We start from a table of 9 films with (11-20) faces. For each one it gives the surface energy, minimum direct gap, ionisation energy and electron affinity, as calculated with PW91 in SIESTA.

```
crystal	crystal structure	film	surface energy (J/m²)	minimum direct gap (eV)	ionisation energy (eV)	electron affinity (eV)
CuCl(11-20)	wurtzite	3.8 Å	0.1	2.0	4.928	2.91
ZnCdTe2(11-20)	R3m	4.5 Å	0.2	2.3	5.498	3.22
CdHgTeSe(11-20)	R3m	4.6 Å	0.2	1.8	5.387	3.58
MgTe(11-20)	wurtzite	20.5 Å	0.3	2.5	5.851	3.30
Rb2SnF6(11-20)	P-3m1	9.3 Å	0.3	4.4	7.970	3.61
Cd2SeS(11-20)	R-3m	4.0 Å	0.4	1.2	5.278	4.10
SiGe2Pb3(11-20)	P3m1	4.5 Å	0.5	0.6	4.330	3.95
MgSe(11-20)	wurtzite	10.5 Å	0.5	2.8	6.310	3.47
MgZnO2(11-20)	R-3m	9.0 Å	2.0	1.1	4.545	3.43
```

If we order the crystals by ionisation energy, the minimum direct gap mostly increases along the list as well. A case that runs against it is CdHgTeSe(11-20), whose ionisation energy of 5.387 eV exceeds the 4.928 eV of CuCl(11-20), while its minimum direct gap of 1.8 eV is smaller than the value for CuCl(11-20), 2.0 eV.